Films with (100) faces, calculated density of states near the Fermi level and work function

The table lists density of states near the Fermi level and work function for 9 films with (100) faces, calculated with BLYP in SIESTA. All geometries come from an earlier relaxation with r2SCAN.

| crystal | crystal structure | film | DOS within 0.2 eV of the Fermi level (states/eV per atom) | work function (eV) |
|---|---|---|---|---|
| Ta2Ni3(100) | P4/nmm | 6.3 Å | 1.10 | 3.4 |
| TaPd8(100) | I4/mmm | 8.2 Å | 0.97 | 4.3 |
| Sr2AlO4(100) | I4/mmm | 9.4 Å | 0.93 | 4.4 |
| BaSi(100) | Cmcm | 12.3 Å | 0.62 | 1.4 |
| La4InTe3(100) | I4/mmm | 16.0 Å | 0.49 | 2.5 |
| Sc2AlSi2(100) | P4/mbm | 16.4 Å | 0.48 | 2.8 |
| Ti5MoN6(100) | C2/m | 13.4 Å | 0.47 | 2.8 |
| TiNbO4(100) | I-4m2 | 3.9 Å | 0.46 | 3.7 |
| Sr2Cu3O5(100) | Cmmm | 5.8 Å | 0.39 | 3.5 |

Between the density of states near the Fermi level and the work function of these crystals no clear connection appears. Of all crystals here, Sr2AlO4(100) has the largest work function and BaSi(100) the smallest. Among the 3 crystals that contain oxygen, the mean work function is 3.9 eV. Among the others it is 2.9 eV.